# Computed density and longitudinal speed of sound of crystals that contain oxygen

Here 10 crystals that contain oxygen are listed with density and longitudinal speed of sound. These values were calculated in VASP 6.6.1 with PBEsol.

| crystal | structure | density (g/cm³) | longitudinal speed of sound (km/s) |
|---|---|---|---|
| BaTeO4 | I4_1/a | 5.5 | 4.2 |
| CdCoO2 | P-4m2 | 6.3 | 4.8 |
| LuYO3 | P3m1 | 8.0 | 5.3 |
| CaSb2O6 | P-31m | 5.2 | 5.8 |
| Na2LiRh3O6 | C2/m | 6.1 | 5.9 |
| AlInO3 | cubic perovskite | 6.3 | 7.1 |
| SrMnO3 | cubic perovskite | 5.8 | 7.6 |
| CdSiO3 | R-3c | 6.8 | 7.8 |
| SiGe3O8 | Immm | 5.7 | 8.8 |
| RuSiO4 | I4_1md | 5.9 | 9.1 |

Sorting the table by the density does not bring the longitudinal speeds of sound into any clear order. At 8.0 g/cm³, LuYO3 has the highest density in the table. At the other end stands CaSb2O6, with 5.2 g/cm³.